### Calculated lattice parameter a, density and minimum direct gap across crystals of space group Cmmm

The table below collects the calculated lattice parameter a, density and minimum direct gap of 9 crystals of space group Cmmm, obtained with PBE+D3(BJ) in CP2K. Only the mean atomic mass was not calculated, since it follows directly from the formula.

```
crystal     a (Å)  density (g/cm³)  minimum direct gap (eV)  mean atomic mass (u)
AuBiF4     7.4735             6.85                    0.448                    80
AuBiBr4    9.3282             6.15                    0.481                   121
SiSn3O8    6.5653             6.26                    0.744                    43
AuBiCl4    8.8059             5.28                    0.849                    91
SiTeO4     6.6900             5.38                    1.030                    37
SnTeO4     7.0039             6.19                    1.635                    52
SnSiO4     6.2808             5.75                    1.699                    35
SiGeO4     6.0885             5.20                    2.640                    27
K2BiSbF12  7.5931             3.69                    2.809                    40
```

Broadly, the density and the minimum direct gap move in opposite directions, with some exceptions. An exception appears with SnTeO4 and AuBiCl4. Although SnTeO4 has the higher density (6.19 g/cm³ against 5.28 g/cm³), its minimum direct gap of 1.635 eV is larger than the 0.849 eV of AuBiCl4.